### Effective electron mass and mean nearest-neighbour distance of crystals that contain strontium

Table entries give the effective electron mass and mean nearest-neighbour distance for 17 crystals that contain strontium. These values come from PBE calculations carried out in VASP 6.6.1.

<table>
<tr><th>crystal</th><th>structure</th><th>electron mass (mₑ)</th><th>mean nearest-neighbour distance (Å)</th></tr>
<tr><td>Sr2MgB2O6</td><td>C2/m</td><td>0.49</td><td>1.67</td></tr>
<tr><td>Sr2TiPbO6</td><td>Fm-3m</td><td>0.37</td><td>2.17</td></tr>
<tr><td>SrCaSn2O6</td><td>I-42m</td><td>0.29</td><td>2.17</td></tr>
<tr><td>Sr4Zr2SnPbO12</td><td>P4/m</td><td>0.38</td><td>2.20</td></tr>
<tr><td>Sr2ZrSnO6</td><td>P4/m</td><td>0.43</td><td>2.20</td></tr>
<tr><td>BaSrBi4O12</td><td>P2/m</td><td>0.41</td><td>2.20</td></tr>
<tr><td>RbSrLaTeO6</td><td>F-43m</td><td>0.55</td><td>2.22</td></tr>
<tr><td>Ba2Sr2ZrHf3O12</td><td>P-1</td><td>0.58</td><td>2.22</td></tr>
<tr><td>Sr3HfSn2O9</td><td>P4/mmm</td><td>0.26</td><td>2.23</td></tr>
<tr><td>BaSrZr2O6</td><td>Fm-3m</td><td>0.51</td><td>2.28</td></tr>
<tr><td>SrAgAsS3</td><td>Cc</td><td>0.69</td><td>2.44</td></tr>
<tr><td>SrTiCu2Se4</td><td>Ama2</td><td>1.15</td><td>2.53</td></tr>
<tr><td>Ba3SrBr4O2</td><td>Cm</td><td>0.37</td><td>2.79</td></tr>
<tr><td>SrMg2As2</td><td>P-3m1</td><td>0.36</td><td>2.80</td></tr>
<tr><td>BaSrMg4Sb4</td><td>P-3m1</td><td>0.34</td><td>3.02</td></tr>
<tr><td>CsSrICl2</td><td>P4mm</td><td>0.39</td><td>3.11</td></tr>
<tr><td>CsSrI3</td><td>cubic perovskite</td><td>0.34</td><td>3.51</td></tr>
</table>

The mean nearest-neighbour distance ranges from 1.67 Å for Sr2MgB2O6 to 3.51 Å for CsSrI3. Knowing the effective electron mass of a crystal in this table says little about its mean nearest-neighbour distance.